Maximum gap near the Fermi level, distance to the site's neighbours and change in volume per atom of silicon-doped crystals

Calculated values of the maximum gap near the Fermi level, distance to the site's neighbours and change in volume per atom for 7 silicon-doped crystals are summarized below. The calculations used PBEsol as implemented in VASP.

| crystal | crystal structure | defect | max. gap near the Fermi level (eV) | mean distance to neighbours (Å) | change in volume (%) |
|---|---|---|---|---|---|
| BiVO4 | I4_1/a | Si-doped, cell of 24 atoms | 1.476 | 2.127 | −7.9 |
| AlGaIn2As4 | P-42m | Si-doped, cell of 32 atoms | 0.210 | 2.411 | −0.9 |
| AlGa2Sb3 | I-4m2 | Si-doped, −1% biaxial strain in the (001) plane, cell of 30 atoms | 0.290 | 2.621 | 0.7 |
| AlGaIn2O6 | P-6m2 | Si-doped, cell of 40 atoms | 1.694 | 1.774 | 0.7 |
| BN | Cmc2_1 | Si-doped, +1.6% biaxial strain in the (11-20) plane, cell of 32 atoms | 2.706 | 1.841 | 1.8 |
| Na2MgC2O6 | R-3 | Si-doped, cell of 44 atoms | 4.272 | 1.573 | 2.1 |
| Sc2Al3GaN6 | Amm2 | Si-doped, cell of 24 atoms | 0.610 | 2.452 | 13.9 |

Among these crystals, Si-doped AlGa2Sb3 has the largest distance to the site's neighbours, 2.621 Å, and Si-doped Na2MgC2O6 the smallest, 1.573 Å. A larger maximum gap near the Fermi level is mostly accompanied by a smaller distance to the site's neighbours in this set, though not in every case. An example that departs from the trend is Si-doped AlGa2Sb3. Its maximum gap near the Fermi level of 0.290 eV lies above the 0.210 eV of Si-doped AlGaIn2As4, yet its distance to the site's neighbours is larger: 2.621 Å against 2.411 Å. The 3 crystals that contain oxygen have a mean distance to the site's neighbours of 1.825 Å, the others one of 2.331 Å.